Crystals that contain oxygen and their calculated effective electron mass and minimum direct gap

The following values are calculated, not measured: effective electron mass and minimum direct gap for 9 crystals that contain oxygen, obtained with PBEsol in GPAW. The mean atomic mass follows from the formula alone and was not calculated.

| crystal | structure | electron mass (mₑ) | mean atomic mass (u) | minimum direct gap (eV) |
|---|---|---|---|---|
| LiBiO3 | R-3c | 0.5 | 52.8 | 0.608 |
| Na6BiSbO8 | P2 | 0.4 | 37.3 | 1.404 |
| HfSi3O8 | Immm | 0.8 | 32.6 | 3.527 |
| AuReO4 | I4_1/a | 0.5 | 74.5 | 0.862 |
| HfSi2SnO8 | Imm2 | 0.3 | 40.1 | 2.840 |
| BeO | wurtzite | 0.5 | 12.5 | 7.440 |
| Si2GeSnO8 | Cmm2 | 0.3 | 31.3 | 2.376 |
| KCdHCO3 | P-6m2 | 0.3 | 30.4 | 1.313 |
| MgCdSn2O4 | Pm | 0.6 | 54.8 | 1.035 |

At the upper end of the minimum direct gap values is BeO with 7.440 eV. At the lower end is LiBiO3 with 0.608 eV. There is a general tendency for the mean atomic mass to be lower in crystals whose minimum direct gap is larger, with some departures. One departure from the trend: HfSi2SnO8 has a larger minimum direct gap than KCdHCO3 (2.840 eV versus 1.313 eV), while its mean atomic mass is higher (40.1 u versus 30.4 u).